**Table of minimum direct gap, mean nearest-neighbour distance and formation energy for crystals that contain oxygen**

This table holds calculated values of the minimum direct gap, mean nearest-neighbour distance and formation energy for 10 crystals that contain oxygen. The calculations were done in SIESTA 5.4.2 at the PBE level.

| crystal | structure | minimum direct gap (eV) | mean nearest-neighbour distance (Å) | formation energy (eV/atom) |
|---|---|---|---|---|
| NaLiO | half-Heusler | 2.87 | 2.27 | -1.435 |
| Zn4CdO5 | Imm2 | 0.49 | 2.01 | -1.482 |
| MgCd2MoO6 | I4/m | 1.82 | 2.02 | -1.752 |
| Si3GeO8 | C2 | 4.34 | 1.66 | -2.287 |
| Sr4PtO6 | R-3c | 2.08 | 2.27 | -2.406 |
| ZrAl2PbO6 | P-3m1 | 1.29 | 1.96 | -2.593 |
| SrTiAl2O6 | P4/mmm | 0.81 | 1.98 | -2.699 |
| LaAlO3 | P3m1 | 2.33 | 2.07 | -2.742 |
| Sr2ZrSnO6 | Pmm2 | 2.40 | 2.22 | -2.854 |
| LaScTa2O8 | P2 | 4.00 | 1.99 | -3.236 |

Si3GeO8 has the largest minimum direct gap of the table, 4.34 eV. At the other end is Zn4CdO5, with 0.49 eV. In this table, the minimum direct gap and the formation energy show no clear relation to each other. The mean minimum direct gap is 1.48 eV among the 3 crystals that contain aluminium and 2.57 eV among the rest.